Calculated degree of spin polarisation near the Fermi level, density of states near the Fermi level and net spin moment per atom for crystals that contain cobalt

The table below lists 11 crystals that contain cobalt with their degree of spin polarisation near the Fermi level, density of states near the Fermi level and net spin moment per atom, all calculated with PBEsol in CP2K. We take the crystal structures as relaxed earlier with PBE. Whether every one of these crystals can be made is not something these calculations can answer. Some exist only as calculated structures.

```json
[
  {"crystal": "CoPtRu2Si4 (Pm)", "degree of spin polarisation (%)": 23, "DOS within 0.2 eV of the Fermi level (states/eV per atom)": 0.4, "net moment per atom (μB)": 0.04},
  {"crystal": "Al2Co2Cu (I4/mmm)", "degree of spin polarisation (%)": 54, "DOS within 0.2 eV of the Fermi level (states/eV per atom)": 0.7, "net moment per atom (μB)": 0.51},
  {"crystal": "AlCo (WC type)", "degree of spin polarisation (%)": 23, "DOS within 0.2 eV of the Fermi level (states/eV per atom)": 0.6, "net moment per atom (μB)": 0.34},
  {"crystal": "ScCo2CuS4 (P4/mmm)", "degree of spin polarisation (%)": 3, "DOS within 0.2 eV of the Fermi level (states/eV per atom)": 0.7, "net moment per atom (μB)": 0.19},
  {"crystal": "CrCoSi2 (P2_1)", "degree of spin polarisation (%)": 12, "DOS within 0.2 eV of the Fermi level (states/eV per atom)": 0.8, "net moment per atom (μB)": 0.12},
  {"crystal": "CoCuRu2 (P-6m2)", "degree of spin polarisation (%)": 15, "DOS within 0.2 eV of the Fermi level (states/eV per atom)": 0.9, "net moment per atom (μB)": 0.32},
  {"crystal": "HfCoNiSi2 (I-4m2)", "degree of spin polarisation (%)": 4, "DOS within 0.2 eV of the Fermi level (states/eV per atom)": 0.6, "net moment per atom (μB)": 0.15},
  {"crystal": "CoAg (WC type)", "degree of spin polarisation (%)": 73, "DOS within 0.2 eV of the Fermi level (states/eV per atom)": 1.1, "net moment per atom (μB)": 0.94},
  {"crystal": "Co2PCl (P-4m2)", "degree of spin polarisation (%)": 75, "DOS within 0.2 eV of the Fermi level (states/eV per atom)": 1.1, "net moment per atom (μB)": 0.47},
  {"crystal": "Co2AgSn (Heusler)", "degree of spin polarisation (%)": 66, "DOS within 0.2 eV of the Fermi level (states/eV per atom)": 1.4, "net moment per atom (μB)": 0.51},
  {"crystal": "Fe5Co3 (Cmmm)", "degree of spin polarisation (%)": 44, "DOS within 0.2 eV of the Fermi level (states/eV per atom)": 0.6, "net moment per atom (μB)": 2.31}
]
```

Crystals with a higher degree of spin polarisation near the Fermi level mostly have a larger net spin moment per atom as well, although this is a tendency rather than a strict rule. An exception appears with Co2PCl and Fe5Co3. The net spin moment per atom of Co2PCl is smaller (0.47 μB, against 2.31 μB for Fe5Co3), even though Co2PCl has the higher degree of spin polarisation near the Fermi level (75 %, against 44 %).